Below are 11 crystals that contain silicon with their mean nearest-neighbour distance and minimum optical phonon frequency. Every value comes from a SevenNet-0 calculation in SevenNet 0.13.0.

| crystal | structure | mean nearest-neighbour distance (Å) | min. optical phonon at Γ (cm⁻¹) |
|---|---|---|---|
| MgSiN2 | R3m | 1.80 | 203.55 |
| Zr3Co3Si2Ge | P-62m | 2.54 | 98.54 |
| CoPdSi2 | P2_1 | 2.36 | 93.21 |
| Si3Ge4Sn | I-42m | 2.45 | 85.45 |
| CoCuSiGe | Pmn2_1 | 2.35 | 82.87 |
| SiCO4 | P2_1 | 1.43 | 48.82 |
| Ni4RuSi10 | R-3m | 2.35 | 33.64 |
| Zr2SiN4 | R3m | 1.89 | −60.16 |
| NiRuSiGe | P4mm | 2.51 | −65.28 |
| SnSiO3 | R32 | 1.91 | −98.46 |
| La2ZnSi3Ge3 | Amm2 | 2.60 | −103.99 |

Knowing the mean nearest-neighbour distance of a crystal here says little about its minimum optical phonon frequency. The 3 crystals that contain cobalt have a mean minimum optical phonon frequency of 91.54 cm⁻¹, the others one of 5.45 cm⁻¹. Nearly the same mean nearest-neighbour distance does not mean the same minimum optical phonon frequency, as Zr3Co3Si2Ge (2.54 Å, 98.54 cm⁻¹) and NiRuSiGe (2.51 Å, −65.28 cm⁻¹) show. The highest minimum optical phonon frequency belongs to MgSiN2 (203.55 cm⁻¹), the lowest minimum optical phonon frequency to La2ZnSi3Ge3 (−103.99 cm⁻¹).

A negative value in the frequency column is an imaginary frequency by convention. It indicates that this form of the structure is not stable.